## Density of states near the Fermi level and maximum shift of a host atom across point defects in crystals that contain silicon

For this table we took 9 point defects in crystals that contain silicon and ran PBEsol calculations in VASP to get their density of states near the Fermi level and maximum shift of a host atom.

```
crystal,crystal structure,defect,DOS within 0.4 eV of the Fermi level (states/eV per atom),max. shift of a host atom (Å)
CoSi2,R-3m,"Co-on-Si antisite, −2.25% biaxial strain in the (111) plane, cell of 24 atoms",0.40,0.03
Hf5Si2C3,R-3m,"C vacancy (site 2 of 2), cell of 29 atoms",0.37,0.21
Si5Sn3,P3m1,"Sn vacancy (next to 1 Si and 3 Sn), cell of 31 atoms",0.25,0.61
Si5GeSn2,R3m,"Sn vacancy (site 1 of 2), cell of 31 atoms",0.15,2.75
Sr2Cu2SiGe,Pmm2,"Ge vacancy, cell of 23 atoms",0.49,0.19
YbSi,Cmcm,"Yb vacancy, cell of 31 atoms",0.37,0.09
Si3C,P-4m2,"Si vacancy (next to 2 C), cell of 31 atoms",0.21,0.52
Pd6Si2Ge,P-62m,"Pd vacancy (11-fold site), cell of 26 atoms",0.22,0.14
ZrSi,Pnma,"Si vacancy, cell of 31 atoms",0.45,0.08
```

The Sn vacancy in Si5GeSn2 stood out with the largest maximum shift of a host atom of the set, 2.75 Å, and the Co-on-Si antisite in CoSi2 with the smallest maximum shift of a host atom, 0.03 Å. On the whole, density of states near the Fermi level and maximum shift of a host atom pulled in opposite directions here. Where the density of states near the Fermi level was higher, the maximum shift of a host atom was mostly smaller. An exception we marked was the C vacancy in Hf5Si2C3. Its density of states near the Fermi level of 0.37 states/eV per atom was higher than the 0.22 states/eV per atom of the Pd vacancy in Pd6Si2Ge, but its maximum shift of a host atom of 0.21 Å came out larger than the 0.14 Å of the Pd vacancy in Pd6Si2Ge. Among the 3 crystals that contain germanium, the average maximum shift of a host atom was 1.03 Å, against 0.26 Å among all the others.